Comparing crystals that contain bromine by maximum zone-centre phonon frequency without LO shift, mean nearest-neighbour distance, density and minimum direct gap

Below are 9 crystals that contain bromine with their maximum zone-centre phonon frequency without LO shift, mean nearest-neighbour distance, density and minimum direct gap, as calculated in VASP with r2SCAN+rVV10.

| crystal | structure | max. phonon at Γ, no LO shift (cm⁻¹) | mean nearest-neighbour distance (Å) | density (g/cm³) | minimum direct gap (eV) |
|---|---|---|---|---|---|
| Au4BrN | P-43m | 659.6 | 2.070 | 10.88 | 1.248 |
| AuBr | P4_2/ncm | 244.1 | 2.478 | 8.39 | 1.806 |
| HfBrN | R-3m | 620.8 | 2.368 | 8.28 | 2.742 |
| MoAsBr | R3m | 315.2 | 2.569 | 6.71 | 0.961 |
| PbIBr | P3m1 | 122.1 | 3.105 | 5.95 | 2.760 |
| CuBr | P4/nmm | 170.9 | 2.498 | 5.57 | 1.319 |
| SnPBr | P3m1 | 315.8 | 2.684 | 4.73 | 1.344 |
| TiBrN | Pmmn | 663.6 | 2.201 | 4.30 | 0.924 |
| ScPbPBr2 | P-6m2 | 394.1 | 2.831 | 4.03 | 1.321 |

- PbIBr comes out with the largest mean nearest-neighbour distance, at 3.105 Å, while Au4BrN has the smallest mean nearest-neighbour distance, at 2.070 Å.
- On the whole, the maximum zone-centre phonon frequency without LO shift and the mean nearest-neighbour distance move in opposite directions: a higher maximum zone-centre phonon frequency without LO shift tends to come with a smaller mean nearest-neighbour distance.
- ScPbPBr2 and AuBr do not follow this. The maximum zone-centre phonon frequency without LO shift of ScPbPBr2 is higher (394.1 cm⁻¹ versus 244.1 cm⁻¹), but its mean nearest-neighbour distance of 2.831 Å is larger than the 2.478 Å of AuBr.
- SnPBr and CuBr are a further case. With a maximum zone-centre phonon frequency without LO shift of 315.8 cm⁻¹ against 170.9 cm⁻¹, SnPBr has the higher maximum zone-centre phonon frequency without LO shift, and still its mean nearest-neighbour distance is larger: 2.684 Å for SnPBr, 2.498 Å for CuBr.